Below you find the work function and density of states near the Fermi level for 9 films that contain gold. The numbers are calculated values. We used LDA in PySCF. The crystal structures were relaxed beforehand with a different method, PBEsol.

| crystal | crystal structure | film | work function (eV) | DOS within 0.2 eV of the Fermi level (states/eV per atom) |
|---|---|---|---|---|
| Ni2Au(0001) | – | 12 Å, Au at the surface | 5.5 | 1.435 |
| Au3Pd2Pt(11-20) | – | 8 Å, Pt at the surface | 5.7 | 1.073 |
| AuPd(11-20) | – | 8 Å, Pd at the surface | 5.5 | 1.021 |
| AuS(10-10) | wurtzite | 6.6 Å | 6.0 | 0.847 |
| AuSn3(110) | P4/mmm | 8.4 Å | 4.6 | 0.674 |
| GaInAu2Sn(0001) | – | 13 Å, Sn at the surface | 4.4 | 0.551 |
| AlGaInAu2(0001) | – | 13 Å, Al at the surface | 4.2 | 0.367 |
| Ga2InAu2(0001) | – | 13 Å, Ga at the surface | 4.3 | 0.353 |
| AgAu2(110) | – | 9 Å, Ag at the surface | 4.7 | 0.320 |

Of all crystals here, AuS(10-10) has the largest work function: 6.0 eV. AlGaInAu2(0001) has the smallest work function: 4.2 eV. Compare the work function with the density of states near the Fermi level. On the whole, a larger work function comes with a higher density of states near the Fermi level. Take AuS(10-10) and Ni2Au(0001). The work function of AuS(10-10) is larger, 6.0 eV against 5.5 eV. But its density of states near the Fermi level is lower, 0.847 states/eV per atom against 1.435 states/eV per atom. The mean work function is 4.3 eV for the 3 crystals that contain indium. It is 5.3 eV for all the others.